This table covers 9 films that contain silicon and gives minimum direct gap and mean nearest-neighbour distance for each. The values come from r2SCAN calculations run in the unnamed plane-wave code.

```
crystal          crystal structure    film  minimum direct gap (eV)  mean nearest-neighbour distance (Å)
SiO2(110)                   rutile  14.8 Å                      4.8                               1.7341
ThSiO4(110)               I4_1/amd   5.0 Å                      4.4                               1.7530
SnSiO4(100)                P-42_1m   4.5 Å                      3.4                               1.6813
CdSiN2(010)                 Pna2_1   6.7 Å                      2.1                               1.8143
Mg2ZnSi3N6(010)                 Cm   9.2 Å                      1.8                               1.7601
Ag2SiTe3(010)               Cmc2_1  11.4 Å                      1.0                               2.5717
WSiO4(100)                    Cmmm   6.4 Å                      0.5                               1.8240
MgGa2SiN4(100)               I-42m  11.4 Å                      0.5                               1.8204
Mg2Si(311)            antifluorite  22.9 Å                      0.2                               2.6652
```

The largest mean nearest-neighbour distance belongs to Mg2Si(311) (2.6652 Å), and the smallest mean nearest-neighbour distance to SnSiO4(100) (1.6813 Å). Where the mean nearest-neighbour distance is larger, the minimum direct gap is mostly smaller. Ag2SiTe3(010) and MgGa2SiN4(100) go against this. Ag2SiTe3(010) has the larger mean nearest-neighbour distance (2.5717 Å against 1.8204 Å) but the larger minimum direct gap (1.0 eV against 0.5 eV). Compare SiO2(110) (mean nearest-neighbour distance 1.7341 Å, minimum direct gap 4.8 eV) with Mg2ZnSi3N6(010) (mean nearest-neighbour distance 1.7601 Å, minimum direct gap 1.8 eV). The mean nearest-neighbour distance is nearly equal, the minimum direct gap is not.